## Crystals of space group P6_3/mmc: density and longitudinal speed of sound

The following values of the density and longitudinal speed of sound refer to 10 crystals of space group P6_3/mmc and were obtained from LDA calculations performed with GPAW. While the other quantities are calculated, the mean atomic mass is fixed by the chemical formula.

| crystal | density (g/cm³) | mean atomic mass (u) | longitudinal speed of sound (km/s) |
|---|---|---|---|
| NaAuSe | 7.689 | 99.64 | 2.88 |
| BaLiBi | 6.271 | 117.75 | 3.24 |
| BaAgAs | 6.820 | 106.71 | 3.93 |
| SrAgAs | 6.442 | 90.14 | 4.21 |
| BaLiAs | 4.720 | 73.06 | 4.21 |
| Li3As | 2.621 | 23.94 | 5.68 |
| TaBeSi | 9.776 | 72.68 | 6.18 |
| Al | 2.816 | 26.98 | 6.63 |
| KNbO2 | 5.701 | 41.00 | 7.38 |
| TiBeSi | 3.891 | 28.32 | 8.84 |

Among the crystals listed, TiBeSi has the highest longitudinal speed of sound, at 8.84 km/s, and NaAuSe the lowest, at 2.88 km/s. A tendency can be seen for the longitudinal speed of sound to be lower in those crystals whose mean atomic mass is higher. One departure from this pattern concerns KNbO2 and Li3As. The mean atomic mass of KNbO2 is higher (41.00 u against 23.94 u), while its longitudinal speed of sound is higher (7.38 km/s against 5.68 km/s). The 3 crystals that contain barium have a mean longitudinal speed of sound of 3.79 km/s, against 5.97 km/s for the remaining entries.

LDA usually gives volumes slightly smaller than measured ones, and hence densities that are slightly too high.